Results for crystals of space group Amm2: densities of states near the Fermi level

Calculated quantities: densities of states near the Fermi level. Set: 8 crystals of space group Amm2. Method: PBE. Program: SIESTA. Structures used in these calculations had been relaxed with PBEsol. Mean atomic mass is listed for reference. It is determined by the formula and not by the calculations.

| crystal | DOS within 0.2 eV of the Fermi level (states/eV per atom) | mean atomic mass (u) |
|---|---|---|
| Co2Ni3RuSi3 | 0.733 | 53.3 |
| TiNbSi4 | 0.412 | 42.2 |
| Ni3PdSi4 | 0.277 | 49.4 |
| TiWO5 | 0.082 | 44.5 |
| Ti2AlCo2Ir | 0.742 | 72.1 |
| LuYInNi2 | 0.555 | 99.2 |
| NbMoO5 | 0.257 | 38.4 |
| Ni3Pt2RuSi3 | 0.461 | 83.5 |

In general, where the density of states near the Fermi level is higher, the mean atomic mass is higher too. Compare Co2Ni3RuSi3 (density of states near the Fermi level 0.733 states/eV per atom, mean atomic mass 53.3 u) with Ni3Pt2RuSi3 (density of states near the Fermi level 0.461 states/eV per atom, mean atomic mass 83.5 u). Here the crystal with the higher density of states near the Fermi level has the lower mean atomic mass. The highest density of states near the Fermi level in the table belongs to Ti2AlCo2Ir (0.742 states/eV per atom), the lowest to TiWO5 (0.082 states/eV per atom).